The table holds the mean nearest-neighbour distance, Debye temperature and longitudinal speed of sound of 13 crystals that contain tellurium. All values are my own calculations with r2SCAN, run in the unnamed plane-wave code.

| crystal | structure | mean nearest-neighbour distance (Å) | elastic Debye temperature (K) | longitudinal speed of sound (km/s) |
|---|---|---|---|---|
| Eu3Te2S | P-3m1 | 3.129 | 219.7 | 3.5 |
| Th4As3PTe4 | I-42m | 3.087 | 231.2 | 3.9 |
| ZrSnTe | P4/nmm | 3.012 | 311.8 | 4.7 |
| La3Te2S | I4/mmm | 3.000 | 229.3 | 4.0 |
| Mg2Cd3Te5 | I-4m2 | 2.815 | 172.2 | 3.4 |
| MgZnHgTe3 | P3m1 | 2.728 | 174.2 | 3.3 |
| ZnTe | P6_222 | 2.691 | 247.7 | 3.9 |
| RuTe2 | Pa-3 | 2.668 | 363.1 | 5.1 |
| In2Ag2TeSe3 | Fmm2 | 2.650 | 168.6 | 3.4 |
| ZnCd3Te2Se2 | P3m1 | 2.650 | 175.3 | 3.4 |
| Mg6TeSe5 | P3m1 | 2.592 | 245.0 | 4.5 |
| CuTe | zinc blende | 2.529 | 131.6 | 3.4 |
| In4Cu4Te3SeS4 | P1 | 2.414 | 235.8 | 4.1 |

As a rule, a higher Debye temperature goes with a higher longitudinal speed of sound in this table. Compare MgZnHgTe3 with CuTe: the first has the higher Debye temperature (174.2 K against 131.6 K) and still the lower longitudinal speed of sound (3.3 km/s against 3.4 km/s).

I see the same kind of exception for ZnTe and In4Cu4Te3SeS4. With 247.7 K, ZnTe has a higher Debye temperature than In4Cu4Te3SeS4 with 235.8 K, but its longitudinal speed of sound of 3.9 km/s is lower than the 4.1 km/s of In4Cu4Te3SeS4. In this set the Debye temperature is lowest for CuTe (131.6 K) and highest for RuTe2 (363.1 K).

Calculations like these do not show whether all of these crystals can be made, and some of them exist only on paper.